## Maximum zone-centre phonon frequency without LO shift and volume per atom of crystals of three elements

So what we're looking at is maximum zone-centre phonon frequency without LO shift and volume per atom for 14 crystals of three elements, all calculated with GFN1-xTB in tblite.

<table>
<tr><th>crystal</th><th>structure</th><th>max. phonon at Γ, no LO shift (cm⁻¹)</th><th>volume per atom (Å³)</th></tr>
<tr><td>Ga5As4P</td><td>I-4m2</td><td>313.2</td><td>23.697</td></tr>
<tr><td>AlGa2As3</td><td>Imm2</td><td>325.0</td><td>23.201</td></tr>
<tr><td>In6As5P</td><td>Pm</td><td>327.9</td><td>27.821</td></tr>
<tr><td>Si3Ge4Sn</td><td>P-43m</td><td>333.7</td><td>24.075</td></tr>
<tr><td>In5As3P2</td><td>R3m</td><td>342.3</td><td>27.402</td></tr>
<tr><td>In5SbP4</td><td>Imm2</td><td>344.1</td><td>27.820</td></tr>
<tr><td>In6AsP5</td><td>P3m1</td><td>351.7</td><td>26.877</td></tr>
<tr><td>In6SbP5</td><td>P3m1</td><td>352.1</td><td>27.687</td></tr>
<tr><td>TiNbS4</td><td>Cmmm</td><td>358.7</td><td>18.635</td></tr>
<tr><td>Al4As3P</td><td>Pmm2</td><td>404.4</td><td>21.538</td></tr>
<tr><td>Al5AsP4</td><td>R3m</td><td>427.7</td><td>21.472</td></tr>
<tr><td>Ga3SbN4</td><td>Cm</td><td>599.8</td><td>13.209</td></tr>
<tr><td>ScIn5N6</td><td>Cm</td><td>608.7</td><td>14.477</td></tr>
<tr><td>InB3P4</td><td>P-4m2</td><td>706.6</td><td>15.027</td></tr>
</table>

Among these crystals, In6As5P has the largest volume per atom, 27.821 Å³, while Ga3SbN4 has the smallest, 13.209 Å³. A crystal with a larger volume per atom here usually has a lower maximum zone-centre phonon frequency without LO shift, though it isn't a strict rule. Against the trend, In5SbP4 has a larger volume per atom than Ga5As4P, 27.820 Å³ against 23.697 Å³, and a maximum zone-centre phonon frequency without LO shift that is higher, 344.1 cm⁻¹ against 313.2 cm⁻¹. Averaged over the 9 crystals that contain phosphorus, the volume per atom is 24.371 Å³, while the others come to 18.719 Å³.